Films that contain calcium: electron affinity, band gap and ionisation energy

We calculated the electron affinity, band gap and ionisation energy of 7 films that contain calcium with PBEsol+D3(BJ), using GPAW 26.7.0, and the results are listed below. The geometries come from an earlier relaxation with PBEsol.

```
crystal	crystal structure	film	electron affinity (eV)	band gap (eV)	ionisation energy (eV)
CaF2(010)	–	7 Å, F at the surface	1.2	6.650	7.86
Ca2ClF3(010)	–	7 Å, Cl at the surface	2.0	6.005	8.02
CaGeN2(110)	I-42d	7.7 Å	2.6	2.021	4.59
Ca2BrF3(010)	–	7 Å, Br at the surface	2.4	5.150	7.50
CaH2(010)	Pnma	7.1 Å	1.4	2.959	4.35
CaMg2Bi2(0001)	P-3m1	22.8 Å	3.1	0.659	3.76
Ca2HF3(010)	–	7 Å, H at the surface	1.0	4.656	5.71
```

- The largest band gap in the table belongs to CaF2(010) (6.650 eV). The smallest band gap belongs to CaMg2Bi2(0001) (0.659 eV).
- Crystals with a higher ionisation energy tend to have a larger band gap as well, though not in every case.
- The tendency does not hold for Ca2ClF3(010) and CaF2(010). The ionisation energy of Ca2ClF3(010) is 8.02 eV and that of CaF2(010) is 7.86 eV, but the band gap of Ca2ClF3(010) (6.005 eV) is smaller than that of CaF2(010) (6.650 eV).
- The 4 crystals that contain fluorine have a mean band gap of 5.615 eV. For the others the mean is 1.880 eV.